## Calculated band gap and surface energy relative to the bulk and H2 of films with (100) faces that contain tin

Consider the following 8 films with (100) faces that contain tin. Their band gap and surface energy relative to the bulk and H2 were calculated using GPAW 26.7.0 at the PBE level, and the results are given in the table.

```
crystal	crystal structure	film	band gap (eV)	surface energy against bulk and H2 (J/m²)
Ge3Sn2(100)	C2/m	6.2 Å, H-capped	1.1	0.424
Si2Ge3Sn(100)	I-4m2	6.1 Å, H-capped	1.0	0.266
Si3Sn(100)	Pmma	8.0 Å, H-capped	0.7	0.104
Ge3Sn(100)	Pmn2_1	4.2 Å, H-capped	2.5	0.350
Si3Ge2Sn(100)	Imm2	6.1 Å, H-capped	1.1	0.223
Si2Sn(100)	I-4m2	4.1 Å, H-capped	1.3	0.202
Ge5Sn(100)	C2/m	12.5 Å, H-capped	0.2	0.381
Si3GeSn2(100)	Imm2	4.2 Å, H-capped	1.3	0.235
```

In this table there is no clear relation between the band gap and the surface energy relative to the bulk and H2. No crystal in the table exceeds the band gap of Ge3Sn(100), which is 2.5 eV, and none falls below that of Ge5Sn(100), which is 0.2 eV.